Crystals of space group P-6m2: computed density of states near the Fermi level, formation energy and volume per atom

Each row is one of 11 crystals of space group P-6m2. The columns hold the density of states near the Fermi level, formation energy and volume per atom. We calculated them in SIESTA with LDA.

| crystal | DOS within 0.2 eV of the Fermi level (states/eV per atom) | formation energy (eV/atom) | volume per atom (Å³) |
|---|---|---|---|
| Hf2CN | 0.21 | -1.619 | 11.599 |
| Zr2CN | 0.22 | -1.571 | 12.132 |
| LiCd7 | 0.24 | -0.062 | 19.000 |
| PtMoTe2Se2 | 0.37 | -0.257 | 21.923 |
| Al5CuAu4 | 0.39 | -0.220 | 15.599 |
| NbSbP2Cl2 | 0.46 | -0.304 | 19.422 |
| TaAsCl | 0.47 | -0.676 | 18.711 |
| NbSbP2Br2 | 0.54 | -0.189 | 20.855 |
| ReSnSe4 | 0.58 | -0.017 | 21.956 |
| NbSbP2I2 | 0.70 | -0.052 | 23.337 |
| Sc3Hf | 1.72 | 0.012 | 21.828 |

Compare the density of states near the Fermi level with the formation energy. On the whole, a higher density of states near the Fermi level comes with a higher formation energy. Compare TaAsCl with LiCd7. The density of states near the Fermi level is 0.47 states/eV per atom for TaAsCl and 0.24 states/eV per atom for LiCd7. By the tendency, you would expect the opposite of what we find: the formation energy of TaAsCl is lower, -0.676 eV/atom against -0.062 eV/atom.

Measured volumes are usually a bit larger than those from LDA. So the densities here are likely slightly too high.